**Lattice parameter c and density of states near the Fermi level of crystals of space group R3m that contain tellurium**

The lattice parameter c and density of states near the Fermi level of 8 crystals of space group R3m that contain tellurium were calculated with PBE in GPAW 26.7.0, and the results are collected in the following table.

| crystal | c (Å) | DOS within 0.2 eV of the Fermi level (states/eV per atom) |
|---|---|---|
| Hg2TeS | 22.0020 | 0.07 |
| CdSnTeSe | 20.8369 | 0.15 |
| InAuTe2 | 22.4132 | 0.24 |
| LiBTe2 | 21.6024 | 0.30 |
| CuBiTe2 | 23.3236 | 0.30 |
| CrCdTe2 | 22.2792 | 0.53 |
| AuSbTe2 | 21.5008 | 0.61 |
| CrNiTe2 | 20.9937 | 0.78 |

The lattice parameter c does not follow the density of states near the Fermi level in any obvious way here. The density of states near the Fermi level is highest for CrNiTe2, at 0.78 states/eV per atom, and lowest for Hg2TeS, at 0.07 states/eV per atom.